### Results for crystals of three elements: formation energy, band gap and mean nearest-neighbour distance

Using VASP with PBEsol+D3(BJ), I obtained the formation energy, band gap and mean nearest-neighbour distance of 11 crystals of three elements, listed in the table below. The mean atomic mass follows from the formula alone and is not a result of the calculations. With PBEsol+D3(BJ), calculated band gaps usually come out smaller than experiment.

| crystal | structure | formation energy (eV/atom) | mean atomic mass (u) | band gap (eV) | mean nearest-neighbour distance (Å) |
|---|---|---|---|---|---|
| Ca3TeC | Pm-3m | -0.638 | 51.97 | 0.00 | 2.6418 |
| Cd4Te3S | P-43m | -0.346 | 108.06 | 0.60 | 2.6270 |
| In4As3P | Amm2 | -0.125 | 89.38 | 0.00 | 2.5689 |
| Cd4Se3S | P-43m | -0.516 | 89.83 | 0.64 | 2.5503 |
| LiBeAs | P4/nmm | -0.504 | 30.29 | 0.91 | 2.3819 |
| SrSnO3 | cubic perovskite | -2.447 | 50.87 | 1.53 | 2.1897 |
| In2CdO4 | spinel | -1.563 | 58.01 | 1.01 | 2.1799 |
| SrSnO3 | I4/mcm | -2.489 | 50.87 | 2.02 | 2.1505 |
| As2TeC2 | P-3m1 | 0.817 | 60.29 | 0.00 | 2.0731 |
| LaAlO3 | cubic perovskite | -3.544 | 42.78 | 3.46 | 2.0280 |
| ZnGeN2 | P-6m2 | 0.554 | 41.51 | 0.00 | 1.8578 |

Crystals with a higher formation energy tend to have a smaller band gap, although the trend is not without exceptions. For Cd4Te3S and Ca3TeC, the trend is reversed: Cd4Te3S has the higher formation energy of the two (-0.346 eV/atom and -0.638 eV/atom), but the band gap of Cd4Te3S (0.60 eV) is larger than that of Ca3TeC (0.00 eV). Averaged over the 4 crystals that contain oxygen, the band gap is 2.00 eV. For the remaining crystals, the mean is 0.31 eV.